# Crystals of space group P-43m that contain phosphorus, calculated Young's modulus, transverse speed of sound and longitudinal speed of sound

The table lists Young's modulus, transverse speed of sound and longitudinal speed of sound for 17 crystals of space group P-43m that contain phosphorus, calculated with PBE in VASP.

```
crystal,Young's modulus (GPa),transverse speed of sound (km/s),longitudinal speed of sound (km/s)
B4P3N,412.4,7.7,11.9
GaB3P4,258.9,5.7,9.1
Al4P3N,142.2,4.7,8.3
Al4AsP3,113.8,4.1,7.2
Al4SbP3,103.2,3.7,6.6
Al4As3P,104.4,3.5,6.2
Li4Zn3CdP4,110.8,3.5,5.7
Ga4AsP3,118.8,3.4,5.6
Ga3InP4,110.1,3.3,5.6
Ga4SbP3,106.2,3.1,5.3
AlIn3P4,87.8,2.9,5.2
Li4Zn4As3P,102.4,3.1,5.1
Li4ZnCd3P4,95.1,3.1,5.1
In4P3N,84.5,2.6,4.7
In4AsP3,75.6,2.5,4.5
In4SbP3,66.7,2.3,4.2
NaSrIn3P4,36.3,1.9,4.0
```

A higher transverse speed of sound generally goes with a higher Young's modulus in this set. Al4SbP3 departs from this. Its transverse speed of sound is higher than that of Ga4AsP3 (3.7 km/s against 3.4 km/s), yet its Young's modulus is lower (103.2 GPa against 118.8 GPa). The Young's modulus is highest for B4P3N, at 412.4 GPa, and lowest for NaSrIn3P4, at 36.3 GPa.